## A comparison of lattice parameter c, Poisson's ratio, longitudinal speed of sound and lattice parameter b across crystals of space group Cmm2 that contain oxygen

For 11 crystals of space group Cmm2 that contain oxygen, the lattice parameter c, Poisson's ratio, longitudinal speed of sound and lattice parameter b were calculated with PET-OMat-S, using UPET, and the results are collected in the following table.

| crystal | c (Å) | Poisson's ratio | longitudinal speed of sound (km/s) | b (Å) |
|---|---|---|---|---|
| VIr2RuO8 | 6.273 | 0.311 | 6.549 | 6.4228 |
| Hf2SiGeO8 | 6.082 | 0.260 | 7.029 | 6.5303 |
| TaIr2RuO8 | 6.271 | 0.333 | 6.113 | 6.6135 |
| Hf2NbAlO8 | 6.237 | 0.280 | 6.847 | 6.7763 |
| Hf2TiNbO8 | 6.279 | 0.301 | 6.867 | 6.8306 |
| Hf2NbVO8 | 6.320 | 0.319 | 6.612 | 6.8384 |
| HfTaNbVO8 | 6.290 | 0.311 | 6.571 | 6.8391 |
| IrRuW2O8 | 5.845 | 0.324 | 6.177 | 6.8633 |
| Zr2NbVO8 | 6.366 | 0.322 | 7.571 | 6.8711 |
| TaNb2VO8 | 6.210 | 0.313 | 6.737 | 6.8804 |
| ZrHfTaNbO8 | 6.332 | 0.331 | 6.455 | 6.9283 |

At the extremes of the table are TaIr2RuO8, whose Poisson's ratio of 0.333 is the highest Poisson's ratio listed, and Hf2SiGeO8, whose Poisson's ratio of 0.260 is the lowest Poisson's ratio. As a rule, though with some exceptions, the crystals with a higher longitudinal speed of sound are those with a lower Poisson's ratio.

Zr2NbVO8 departs from this trend. Its longitudinal speed of sound is higher than that of VIr2RuO8 (7.571 km/s against 6.549 km/s), yet its Poisson's ratio is higher (0.322 against 0.311). The 6 crystals that contain hafnium have a mean Poisson's ratio of 0.300, compared with 0.321 for the remainder.